Calculated density, bulk modulus, Poisson's ratio and mean nearest-neighbour distance of elemental crystals

In the following table, 13 elemental crystals are compared by their density, bulk modulus, Poisson's ratio and mean nearest-neighbour distance, as calculated with LDA in CP2K.

```
crystal        density (g/cm³)  bulk modulus (GPa)  Poisson's ratio  mean nearest-neighbour distance (Å)
Ag (P6_3/mmc)            10.97              133.52           0.3709                               2.8473
Ag (hcp)                 10.95              132.54           0.3665                               2.8495
Ni (fcc)                  9.68              259.25           0.3091                               2.4241
Sn (Pm-3m)                7.30               56.69           0.3704                               2.9995
Te (C2/m)                 6.75               57.49           0.4166                               3.1530
Te (Cmmm)                 6.74               58.86           0.4262                               3.1541
As (R-3m)                 6.08               64.26           0.2040                               2.5211
Sn (P6_3/mmc)             5.99               46.03           0.2483                               2.7725
As (Cmce)                 5.91               43.38           0.3102                               2.4712
Ge (I4/mmm)               5.21               66.53           0.2563                               2.4082
P (R-3m)                  3.43               59.66           0.1037                               2.2964
Si (Pm-3m)                2.99              108.98           0.3729                               2.4977
Si (P6_3/mmc)             2.38               96.78           0.2267                               2.3289
```

Among these crystals, Te (Cmmm) shows the highest Poisson's ratio (0.4262), while P shows the lowest (0.1037). In most cases, a crystal with a higher Poisson's ratio than another also has the larger mean nearest-neighbour distance of the two. Compared with As (R-3m), Ni has a higher Poisson's ratio (0.3091 versus 0.2040) but a smaller mean nearest-neighbour distance (2.4241 Å versus 2.5211 Å), contrary to the general pattern. In most cases, LDA slightly underestimates volumes and therefore slightly overestimates densities.